The following data cover 11 crystals that contain sulfur. For each crystal they give the volume per atom and band gap, calculated with vdW-DF-C09 in SIESTA 5.4.2.

```
crystal	structure	volume per atom (Å³)	band gap (eV)
Ga2Ge2S5	P-3m1	19.072	0.000
W2TeSe2S	P3m1	20.759	0.702
Zr2SeS3	P3m1	22.753	0.429
Ti2Se3S	P-3m1	20.246	0.000
MoSeS	P3m1	18.922	0.327
Ti2Se3S	P3m1	20.248	0.000
BPS4	I222	20.676	1.490
Hf3PtSe5S3	P3m1	22.723	0.300
Sc2BiSbS4	C2	23.847	0.000
FePS3	C2/m	18.395	0.000
Mo2Se3S	P3m1	19.395	0.671
```

The table shows no clear relation between the volume per atom and the band gap. The volume per atom is almost identical for W2TeSe2S (20.759 Å³) and BPS4 (20.676 Å³). The band gap, by contrast, is 0.702 eV for W2TeSe2S and 1.490 eV for BPS4.